r2SCAN+rVV10 calculations in VASP 6.6.1 supplied the density of states near the Fermi level and degree of spin polarisation near the Fermi level of the 10 crystals that contain manganese in the following table. No relaxation was performed at this stage. The structures had already been relaxed with PBEsol. Mean atomic masses were obtained from the formulae rather than computed.

| crystal | structure | DOS within 0.2 eV of the Fermi level (states/eV per atom) | degree of spin polarisation (%) | mean atomic mass (u) |
|---|---|---|---|---|
| MnFeTe2 | P-3m1 | 0.319 | 72 | 91.5 |
| TaMnSi | P-62m | 0.842 | 55 | 88.0 |
| MnRh | CsCl type | 0.816 | 72 | 78.9 |
| MnNi2Sn | Heusler | 0.503 | 23 | 72.8 |
| Mn3Sn | P6_3/mmc | 0.952 | 13 | 70.9 |
| Mn3Pd | Cu3Au type | 1.230 | 34 | 67.8 |
| MnAl2FeSn2 | P-4m2 | 0.469 | 29 | 67.0 |
| MnWB2 | Amm2 | 0.323 | 5 | 65.1 |
| LaMnPS | P4/nmm | 0.346 | 2 | 64.2 |
| MnFe4 | Fmmm | 0.636 | 14 | 55.7 |

On the whole, the mean atomic mass is higher where the degree of spin polarisation near the Fermi level is higher. A departure from this is found for Mn3Pd and MnNi2Sn. Although the degree of spin polarisation near the Fermi level of Mn3Pd is higher (34 % versus 23 %), its mean atomic mass is lower (67.8 u versus 72.8 u).